### Crystals of space group R-3m that contain sulfur: formation energy and volume per atom

For 20 crystals of space group R-3m that contain sulfur, formation energy and volume per atom were calculated with PBE using SIESTA. The results are tabulated below.

| crystal | formation energy (eV/atom) | volume per atom (Å³) |
|---|---|---|
| Ni2SO | -0.41 | 11.178 |
| Cu2SO | -0.25 | 11.968 |
| Mn2SO | -1.02 | 13.646 |
| MnCdS2 | -0.67 | 18.986 |
| CuSbS2 | -0.14 | 19.395 |
| KCrS2 | -1.08 | 20.650 |
| Ni3Bi3S8 | -0.23 | 21.291 |
| AuSbS2 | -0.02 | 21.333 |
| Ge2SeS | -0.31 | 21.921 |
| Cd2SeS | -0.55 | 22.408 |
| Sr2SO | -2.49 | 22.479 |
| SrMgS2 | -1.86 | 22.761 |
| GeSnS2 | -0.38 | 22.791 |
| NaYS2 | -1.96 | 23.039 |
| HgSbS2 | -0.18 | 23.469 |
| Hg2TeS | -0.29 | 24.283 |
| Zr2TeS3 | -1.52 | 25.565 |
| PbSnS2 | -0.57 | 26.542 |
| Sn5Se3S2 | -0.48 | 27.209 |
| Pb2SeS | -0.63 | 29.062 |

- Pb2SeS has the largest volume per atom in the table, 29.062 Å³. The smallest volume per atom, 11.178 Å³, belongs to Ni2SO.
- There is no evident relation between the volume per atom and the formation energy among the crystals listed.
- Sr2SO and GeSnS2 match closely in volume per atom, at 22.479 Å³ and 22.791 Å³, while their formation energy values, -2.49 eV/atom and -0.38 eV/atom, are clearly apart.
- The 4 crystals that contain oxygen have a mean volume per atom of 14.818 Å³, the others one of 23.169 Å³.